All values in the table are calculated. They cover the formation energy, elastic constant C11, lattice parameter a and minimum optical phonon frequency of 8 crystals of space group P3m1 that contain gold and come from MACE-MPA-0 runs in MACE 0.3.16.

| crystal | formation energy (eV/atom) | C11 (GPa) | a (Å) | min. optical phonon at Γ (cm⁻¹) |
|---|---|---|---|---|
| InAgAuPd3 | -0.303 | 191.62 | 4.59 | 61.8 |
| AgAuPd2Ge2 | -0.153 | 109.90 | 4.36 | 51.1 |
| In2Cu2Ag2Au3 | -0.051 | 137.27 | 4.61 | 32.2 |
| Cu3Au3Sn5Sb | -0.102 | 88.42 | 4.32 | 27.5 |
| GaAuSe2 | -0.259 | 50.17 | 4.17 | 26.4 |
| In4Co3Au | 0.258 | 56.40 | 3.23 | 22.1 |
| InAuS2 | -0.239 | 57.41 | 4.13 | 16.4 |
| Cu5AuI6 | -0.235 | 51.62 | 4.32 | 14.5 |

The minimum optical phonon frequency ranges from 14.5 cm⁻¹ for Cu5AuI6 to 61.8 cm⁻¹ for InAgAuPd3. The elastic constant C11 generally follows the minimum optical phonon frequency: where one is higher, the other is usually higher. The tendency does not hold for GaAuSe2 against InAuS2: the minimum optical phonon frequency is higher for GaAuSe2 (26.4 cm⁻¹ against 16.4 cm⁻¹), whereas its elastic constant C11 is lower (50.17 GPa against 57.41 GPa).